**Computed minimum direct gap, mean nearest-neighbour distance and electron affinity: films that contain calcium**

For 14 films that contain calcium, minimum direct gap, mean nearest-neighbour distance and electron affinity were calculated with PBEsol, using the unnamed plane-wave code.

| crystal | crystal structure | film | minimum direct gap (eV) | mean nearest-neighbour distance (Å) | electron affinity (eV) |
|---|---|---|---|---|---|
| SrCaSbI(110) | P4/mmm | 16.5 Å | 0.21 | 3.164 | 3.250 |
| Ca4Bi2O(100) | I4/mmm | 4.7 Å | 0.66 | 2.635 | 2.642 |
| Ca4As2O(100) | I4/mmm | 9.0 Å | 0.75 | 2.548 | 2.294 |
| SrCaZn4P4(010) | C2/m | 4.0 Å | 1.61 | 2.445 | 2.753 |
| Ca3CdO4(110) | P4/mmm | 4.8 Å | 2.19 | 2.299 | 2.233 |
| Ca2PbF6(10-10) | P-3m1 | 13.7 Å | 4.86 | 2.296 | 1.865 |
| CaF2(311) | fluorite | 16.3 Å | 6.00 | 2.257 | 1.428 |
| SrCa4O5(010) | C2/m | 3.4 Å | 2.34 | 2.149 | 1.352 |
| Ca2SnO4(100) | Pbam | 5.7 Å | 1.69 | 2.108 | 3.641 |
| CaRu2O6(11-20) | P-31m | 5.2 Å | 0.25 | 1.864 | 4.425 |
| Ca2PN3(001) | Cmce | 5.6 Å | 2.34 | 1.854 | 1.883 |
| CaLi2SiO4(100) | I-42m | 12.6 Å | 3.94 | 1.793 | 2.958 |
| SrCaO4(100) | I422 | 4.9 Å | 2.44 | 1.792 | 1.699 |
| CaSO4(100) | Cmcm | 7.0 Å | 5.82 | 1.626 | 1.756 |

Where the electron affinity is larger, the minimum direct gap is usually smaller. Compare CaLi2SiO4(100) and Ca3CdO4(110): the electron affinity is larger for CaLi2SiO4(100) (2.958 eV, against 2.233 eV), but the minimum direct gap is larger (3.94 eV, against 2.19 eV). The tendency also fails for Ca2PbF6(10-10) and SrCa4O5(010). With 1.865 eV against 1.352 eV, Ca2PbF6(10-10) has the larger electron affinity, while its minimum direct gap is larger: 4.86 eV against 2.34 eV. The electron affinity barely separates Ca2PbF6(10-10) from Ca2PN3(001) (1.865 eV, 1.883 eV). The minimum direct gap does: 4.86 eV for Ca2PbF6(10-10), 2.34 eV for Ca2PN3(001).